Calculations with WC in SIESTA were carried out for 9 crystals of space group Immm, and the resulting lattice parameter c, volume per atom, lattice parameter b and maximum zone-centre phonon frequency without LO shift are collected below.

```
crystal       c (Å)  volume per atom (Å³)  b (Å)  max. phonon at Γ, no LO shift (cm⁻¹)
Na3BrCl2    12.1988                 23.79  5.763                                   197
Hg2PbTeSe2  12.4111                 26.39  6.138                                   148
LuSc2N3      9.6662                 11.85  4.566                                   563
Ge2SnS3     11.7645                 21.20  5.545                                   225
GaIn2N3      9.6744                 11.82  4.578                                   533
Sr2PdO3     12.7428                 14.87  3.983                                   658
MgHg2TeSe2  12.2643                 23.84  5.809                                   226
KNa2Cl3     12.4394                 25.31  5.940                                   211
Sn3TeSe2    12.9703                 28.71  6.141                                   129
```

A larger lattice parameter b mostly goes with a lower maximum zone-centre phonon frequency without LO shift. The tendency does not hold for MgHg2TeSe2 compared with Na3BrCl2. With lattice parameter b values of 5.809 Å and 5.763 Å, their maximum zone-centre phonon frequencies without LO shift are 226 cm⁻¹ and 197 cm⁻¹, so the maximum zone-centre phonon frequency without LO shift of MgHg2TeSe2 is higher. Among the 3 crystals that contain selenium, the maximum zone-centre phonon frequency without LO shift averages 168 cm⁻¹, against 398 cm⁻¹ among the others. Values of the maximum zone-centre phonon frequency without LO shift range from 129 cm⁻¹ for Sn3TeSe2 to 658 cm⁻¹ for Sr2PdO3.